### Results for crystals of two elements: density of states near the Fermi level and Fermi velocity

We calculate the density of states near the Fermi level and Fermi velocity of 9 crystals of two elements with PBE+D3(BJ) in VASP, and the table below gives the results. The crystal structures come from an earlier relaxation with PBEsol. The mean atomic mass does not come from the calculations: it follows from the formula.

| crystal | structure | DOS within 0.2 eV of the Fermi level (states/eV per atom) | mean atomic mass (u) | mean Fermi velocity (×10⁵ m/s) |
|---|---|---|---|---|
| LiZn | CsCl type | 0.304 | 36.16 | 10.51 |
| LaZn2 | P6/mmm | 0.829 | 89.89 | 4.01 |
| MgBi | WC type | 0.522 | 116.64 | 10.17 |
| LaCu2 | P6/mmm | 0.617 | 88.67 | 5.37 |
| ZnCu | CsCl type | 0.242 | 64.46 | 13.61 |
| CuO | P4_2/mmc | 0.561 | 39.77 | 2.94 |
| NaTl | Fd-3m | 0.330 | 113.69 | 7.10 |
| SrLa | WC type | 1.706 | 113.27 | 2.13 |
| Hg3Sb | Pmmm | 0.426 | 180.88 | 9.11 |

The Fermi velocity is highest for ZnCu, at 13.61 ×10⁵ m/s, and lowest for SrLa, at 2.13 ×10⁵ m/s. Sorting the rows by Fermi velocity shows that the density of states near the Fermi level mostly drops along the way, so a higher Fermi velocity tends to mean a lower density of states near the Fermi level.

The tendency does not hold for MgBi and NaTl. Although MgBi has the higher Fermi velocity of the two, 10.17 ×10⁵ m/s against 7.10 ×10⁵ m/s, its density of states near the Fermi level of 0.522 states/eV per atom is higher than the 0.330 states/eV per atom of NaTl. Among the crystals that contain lanthanum, 3 in all, the mean Fermi velocity is 3.84 ×10⁵ m/s. For the rest it is 8.91 ×10⁵ m/s.